### Computed lattice parameter b and lattice parameter a for crystals of space group P2/m that contain nitrogen

The table below gives calculated values of the lattice parameter b and lattice parameter a for 7 crystals of space group P2/m that contain nitrogen. All calculations used MACE-MPA-0 as implemented in MACE 0.3.16. It should be kept in mind that calculations of this kind say nothing about whether all of these crystals can be made. Several exist only on paper.

| crystal | b (Å) | a (Å) |
|---|---|---|
| WMo7N8 | 2.828 | 4.898 |
| HfTiCr2N4 | 3.078 | 5.032 |
| TiTa2NbN4 | 3.055 | 5.284 |
| HfTi2NbN4 | 3.085 | 5.343 |
| Sc5Al3N8 | 3.091 | 5.413 |
| ZrTiN2 | 3.147 | 5.445 |
| Sc5AlN6 | 3.151 | 5.454 |

The lattice parameter b ranges from 2.828 Å for WMo7N8 to 3.151 Å for Sc5AlN6. Across the table, lattice parameter a and lattice parameter b broadly rise together. One departure from this trend involves TiTa2NbN4 and HfTiCr2N4: although the lattice parameter a of TiTa2NbN4 is larger (5.284 Å versus 5.032 Å), its lattice parameter b, 3.055 Å, is smaller than that of HfTiCr2N4, 3.078 Å.